For 10 crystals that contain chlorine, densities of states near the Fermi level were calculated with LDA using SIESTA. The results are given below. Relaxation of the structures had been done separately with PBE+D3(BJ). Mean atomic masses are derived from the formulas, not from the calculations.

| crystal | structure | DOS within 0.2 eV of the Fermi level (states/eV per atom) | mean atomic mass (u) |
|---|---|---|---|
| YScCl2 | P2/m | 1.1 | 51 |
| ScCuAsCl | R3m | 0.9 | 55 |
| CrWAs2Cl2 | P-6m2 | 0.8 | 76 |
| TaMoP2Cl2 | P-6m2 | 0.7 | 68 |
| TaMoAs2Cl2 | P-6m2 | 0.6 | 83 |
| VSbAs2Cl2 | P3m1 | 0.6 | 66 |
| NbSbP2Cl2 | P-6m2 | 0.5 | 58 |
| RuWAs2Cl2 | P-6m2 | 0.5 | 84 |
| Bi4P3Cl3 | C2/m | 0.3 | 104 |
| CdHgAsCl | P3m1 | 0.1 | 106 |

Of all entries, YScCl2 shows the highest density of states near the Fermi level (1.1 states/eV per atom) and CdHgAsCl the lowest (0.1 states/eV per atom). Where the density of states near the Fermi level is higher, the mean atomic mass is usually lower. The tendency does not hold for CrWAs2Cl2 compared with NbSbP2Cl2. With density of states near the Fermi level values of 0.8 states/eV per atom and 0.5 states/eV per atom, their mean atomic masses are 76 u and 58 u, so the mean atomic mass of CrWAs2Cl2 is higher.